**Results for crystals that contain selenium: minimum direct gaps**

Calculated with BEEF-vdW in VASP, the minimum direct gaps of 8 crystals that contain selenium are collected in the table below. All calculations start from structures relaxed with HSE06. No calculation is involved in the mean atomic mass, which is taken from the formula.

\begin{tabular}{lrr}
\hline
crystal & minimum direct gap (eV) & mean atomic mass (u) \\
\hline
Mg2Cd3Te3Se2 (Cm) & 1.17 & 92.7 \\
SrAlGaSe4 (P4/nbm) & 2.18 & 71.5 \\
SnPb4TeSe4 (R3m) & 0.38 & 139.1 \\
Pb6Te3SeS2 (Pmmm) & 0.17 & 147.4 \\
Zn4CdTe4Se (Imm2) & 0.98 & 96.3 \\
Ba2HfSe4 (I4/mmm) & 0.77 & 109.9 \\
Sr5TeSe4 (I4/m) & 2.56 & 88.2 \\
Pb2TeSe (C2/m) & 0.67 & 155.2 \\
\hline
\end{tabular}

Where the mean atomic mass is higher, the minimum direct gap tends to be smaller. Sr5TeSe4 and SrAlGaSe4 go against this tendency. The mean atomic mass of Sr5TeSe4 is higher (88.2 u against 71.5 u), but its minimum direct gap is larger (2.56 eV against 2.18 eV). With 2.56 eV, Sr5TeSe4 has the largest minimum direct gap listed, while Pb6Te3SeS2 has the smallest at 0.17 eV.